This data set lists the distance to the site's neighbours and change in volume per atom of 6 point defects in crystals that contain zirconium, all calculated with MACE-MPA-0 in MACE.

```
crystal     crystal structure                                               defect  mean distance to neighbours (Å)  change in volume (%)
ScZrNi3Ru3              P-4m2                                             16.7% Fe                            2.723                 −1.16
Zr2Hf5N7                 Immm                                               10% Ta                            2.285                 −0.48
ZrHf2TiN4                Pmmm                                              6.25% C                            2.192                  0.26
ZrAg5                  P4/mmm                           Mg-doped, cell of 24 atoms                            3.024                  0.33
ZrSO                   P4/nmm                           Se-doped, cell of 24 atoms                            2.950                  1.03
Zr                       Cmcm  12.5% Ca, −1.5% biaxial strain in the (10-10) plane                            3.248                  2.45
```

The distances to the site's neighbours and changes in volume per atom in the table broadly rise together, so that a crystal with a larger distance to the site's neighbours usually also has a larger change in volume per atom. An example that runs the other way is ScZrNi3Ru3 with 16.7% Fe, whose distance to the site's neighbours of 2.723 Å is larger than the 2.192 Å of ZrHf2TiN4 with 6.25% C, while its change in volume per atom, −1.16 %, is smaller than the 0.26 % found for ZrHf2TiN4 with 6.25% C. Of all entries, Zr with 12.5% Ca has the largest change in volume per atom, at 2.45 %, while ScZrNi3Ru3 with 16.7% Fe has the smallest change in volume per atom, at −1.16 %.